## Table of band gap and electron affinity for single layers

For 6 single layers I ran PBEsol calculations in Quantum ESPRESSO to get the band gap and electron affinity. The values are in the table. I used structures relaxed beforehand with rev-vdW-DF2.

| crystal | band gap (eV) | electron affinity (eV) |
|---|---|---|
| GeSnSe2 | 0.778 | 4.04 |
| GeBi2Te4 | 0.944 | 4.28 |
| WTe2 | 1.123 | 3.58 |
| PbBr2 | 2.756 | 4.28 |
| SnO | 2.962 | 2.51 |
| BN | 4.635 | 1.26 |

Where the band gap is larger, the electron affinity is usually smaller. The rule is not strict. PbBr2 and GeSnSe2 do not fit the trend: band gap 2.756 eV against 0.778 eV, yet electron affinity 4.28 eV against 4.04 eV, so the electron affinity of PbBr2 is larger. BN has the largest band gap in the table (4.635 eV), and GeSnSe2 has the smallest band gap (0.778 eV).